Below are 13 crystals of three elements with their elastic constant C11, elastic constant C44 and transverse speed of sound. The values come from calculations with PET-OMat-S, run in UPET 0.3.1.

```
crystal,structure,C11 (GPa),C44 (GPa),transverse speed of sound (km/s)
AuSnSb,P2_13,95.6,14.45,1.29
SrIrAs,P6_3/mmc,154.0,25.41,1.79
Li3SbSe3,R-3,45.9,20.75,2.11
SrSnSe2,R-3m,74.0,36.22,2.25
Sc3HfCu8,R3m,166.5,39.26,2.34
Ni3SeS,R32,195.4,41.22,2.61
TaNbN,P3m1,360.9,72.86,2.72
Be4CdSe5,I-4m2,123.8,44.71,2.89
VFeRu2,Heusler,310.2,111.92,3.18
Al6NiRu,P-6m2,200.2,44.09,3.20
TiTa4N5,P-6m2,609.3,172.54,4.00
CrMoO6,P4/mmm,206.1,57.54,4.73
NbSi2C3,P3m1,372.3,70.77,4.88
```

Crystals with a higher elastic constant C44 mostly have a higher transverse speed of sound. Compare TaNbN and Al6NiRu. TaNbN has a higher elastic constant C44, 72.86 GPa against 44.09 GPa. Yet its transverse speed of sound is lower, 2.72 km/s against 3.20 km/s. VFeRu2 and CrMoO6 are another exception. VFeRu2 has the higher elastic constant C44 (111.92 GPa against 57.54 GPa), but its transverse speed of sound is lower: 3.18 km/s against 4.73 km/s. The transverse speed of sound is highest for NbSi2C3 (4.88 km/s) and lowest for AuSnSb (1.29 km/s).